This table covers 13 crystals that contain molybdenum and gives minimum direct gap and formation energy for each. The values come from PBE+D3(BJ) calculations run in GPAW.

```
crystal	structure	minimum direct gap (eV)	formation energy (eV/atom)
Mo4Te3Se5	Pm	0.9	-0.5208
W3MoSe8	P-6m2	1.3	-0.5925
WMoSe4	C2/m	1.2	-0.6247
Mo4Te3SeS4	Cm	0.6	-0.6589
W2Mo2Se7S	Pm	1.1	-0.6712
Mo4TeSe4S3	Pm	1.1	-0.7470
W3MoSe3S5	Cm	1.3	-0.8250
Mo4Se3S5	Cm	1.3	-0.8901
WMo3Se2S6	Pmm2	1.2	-0.9195
WMoS4	P-6m2	1.5	-0.9917
WMoO4	P-3m1	1.2	-1.8957
V2MoSiO10	P-4	1.7	-2.1513
Ta2Mo2O11	R-3m	2.6	-2.3664
```

The largest minimum direct gap belongs to Ta2Mo2O11 (2.6 eV), and the smallest minimum direct gap to Mo4Te3SeS4 (0.6 eV). Where the minimum direct gap is larger, the formation energy is mostly lower. W3MoSe8 and Mo4TeSe4S3 go against this. W3MoSe8 has the larger minimum direct gap (1.3 eV against 1.1 eV) but the higher formation energy (-0.5925 eV/atom against -0.7470 eV/atom). Here too the tendency fails. The minimum direct gap of W3MoSe3S5 (1.3 eV) is larger than that of WMoO4 (1.2 eV), but the formation energy of W3MoSe3S5 (-0.8250 eV/atom) is higher than that of WMoO4 (-1.8957 eV/atom). The 3 crystals that contain oxygen have a mean minimum direct gap of 1.8 eV. The others average 1.1 eV.